# Calculated lattice parameter b, effective electron mass and mean nearest-neighbour distance for crystals of space group P2

11 crystals of space group P2 with their lattice parameter b, effective electron mass and mean nearest-neighbour distance, calculated with PBEsol in Quantum ESPRESSO.

| crystal | b (Å) | electron mass (mₑ) | mean nearest-neighbour distance (Å) |
|---|---|---|---|
| Si3SnO8 | 5.2126 | 0.4 | 1.784 |
| Si3GeO8 | 5.1100 | 0.4 | 1.773 |
| ZrSiO4 | 5.7927 | 1.9 | 1.714 |
| Sc2TaNbO8 | 5.6665 | 2.0 | 1.947 |
| Ti3GeO8 | 5.4358 | 1.5 | 1.877 |
| La2TaNbO8 | 5.6647 | 2.3 | 2.000 |
| NbVIn2O8 | 5.7155 | 2.2 | 1.893 |
| Y2TaNbO8 | 5.4038 | 3.0 | 1.972 |
| GaCuW2O8 | 5.6357 | 1.6 | 1.889 |
| LaYTa2O8 | 5.5523 | 1.7 | 1.992 |
| ZrHfSiO6 | 6.3914 | 0.6 | 1.768 |

Going down the group in Sc2TaNbO8 2.0 mₑ, Y2TaNbO8 3.0 mₑ, La2TaNbO8 2.3 mₑ, effective electron mass changes without a steady direction. On the whole, the larger the mean nearest-neighbour distance, the larger the effective electron mass. Si3SnO8 and ZrSiO4 go against this. Si3SnO8 has the larger mean nearest-neighbour distance (1.784 Å against 1.714 Å) but a smaller effective electron mass (0.4 mₑ against 1.9 mₑ).